# Table of mean nearest-neighbour distance, maximum zone-centre phonon frequency without LO shift and electronic permittivity for crystals of space group F-43m

For each of 10 crystals of space group F-43m, the file records the mean nearest-neighbour distance, maximum zone-centre phonon frequency without LO shift and electronic permittivity as calculated with PBEsol using VASP.

```
crystal     mean nearest-neighbour distance (Å)  max. phonon at Γ, no LO shift (cm⁻¹)  electronic relative permittivity
SrZrSnPbO6                                2.215                                 820.8                             5.437
KBaNbSnO6                                 2.170                                 815.1                             4.865
BaSrHfTiO6                                2.154                                 814.7                             5.397
BaCaZrTiO6                                2.147                                 823.4                             5.537
SrZrTiPbO6                                2.141                                 832.3                             6.490
CsLiMoO4                                  2.029                                 943.0                             2.573
Si7SnC8                                   1.902                                 829.7                             7.572
BaZnFeH6                                  1.797                                1721.3                             8.514
SrMgFeH6                                  1.775                                1755.0                             5.448
NaBH4                                     1.440                                2392.2                             2.680
```

There is a broad tendency for a higher maximum zone-centre phonon frequency without LO shift to go with a smaller mean nearest-neighbour distance. One counter-example is SrZrSnPbO6, whose maximum zone-centre phonon frequency without LO shift of 820.8 cm⁻¹ is higher than the 814.7 cm⁻¹ of BaSrHfTiO6. Even so, its mean nearest-neighbour distance is larger, at 2.215 Å compared with 2.154 Å. SrZrSnPbO6 has the largest mean nearest-neighbour distance of all entries, at 2.215 Å. At the other end is NaBH4, with 1.440 Å.